# Computed defect formation energy and density of states near the Fermi level of selected point defects in crystals that contain scandium

The table below lists the defect formation energy and density of states near the Fermi level of 7 point defects in crystals that contain scandium. All values were calculated with PBEsol in CP2K 2026.2.

\begin{tabular}{lrrrr}
\hline
crystal & crystal structure & defect & defect formation energy (eV) & DOS within 0.4 eV of the Fermi level (states/eV per atom) \\
\hline
ScCu2N2Cl & P-6m2 & Cl-on-N antisite, cell of 24 atoms & -1.5 & 0.677 \\
YSc2N3 & P-3m1 & Sc-on-Y antisite, cell of 24 atoms & -0.5 & 0.040 \\
Sr2Sc2As2C & P-6m2 & C vacancy, cell of 27 atoms & -0.5 & 0.508 \\
Sc2Ni2Sn & P4/mbm & Sn vacancy, cell of 29 atoms & 2.9 & 0.684 \\
LaScIr4 & F-43m & La vacancy, cell of 23 atoms & 3.3 & 0.825 \\
Sc3SnC & Pm-3m & Sc interstitial, cell of 36 atoms & 4.8 & 0.555 \\
ScTaGe2Te2 & P4mm & Te interstitial, cell of 25 atoms & 6.8 & 0.391 \\
\hline
\end{tabular}

Looking at the defect formation energy column, the largest value is 6.8 eV for the Te interstitial in ScTaGe2Te2 and the smallest is -1.5 eV for the Cl-on-N antisite in ScCu2N2Cl. Sorting the table by density of states near the Fermi level does not bring the defect formation energy into any recognizable order. Although the density of states near the Fermi level of the Cl-on-N antisite in ScCu2N2Cl (0.677 states/eV per atom) is close to that of the Sn vacancy in Sc2Ni2Sn (0.684 states/eV per atom), their defect formation energies differ clearly, at -1.5 eV and 2.9 eV. All defects considered here are neutral. Their energies refer to exchange of atoms with the pure elements.